Crystals of space group R-3m that contain carbon, computed density of states near the Fermi level and formation energy

For 8 crystals of space group R-3m that contain carbon, the density of states near the Fermi level and formation energy were calculated in Quantum ESPRESSO with PBEsol. The results are tabulated here.

```
crystal   DOS within 0.2 eV of the Fermi level (states/eV per atom)  formation energy (eV/atom)
CoNiC4                                                        0.541                        1.68
Rh2W2C                                                        0.781                       −0.07
Hf2Mo3C5                                                      0.429                       −0.40
ZrTa3C4                                                       0.282                       −0.77
TaVCN                                                         0.404                       −0.86
Nb2CN                                                         0.316                       −0.96
Zr5As3C2                                                      0.332                       −1.00
Hf5C4N                                                        0.155                       −1.24
```

- Where the formation energy is higher, the density of states near the Fermi level is usually higher too.
- ZrTa3C4 has a higher formation energy than Zr5As3C2 (−0.77 eV/atom against −1.00 eV/atom). Its density of states near the Fermi level is nevertheless lower: 0.282 states/eV per atom against 0.332 states/eV per atom.
- Hf5C4N sits at the bottom in formation energy with −1.24 eV/atom. CoNiC4 sits at the top with 1.68 eV/atom.
- The mean formation energy is −1.02 eV/atom among the 3 crystals that contain nitrogen and −0.11 eV/atom among the others.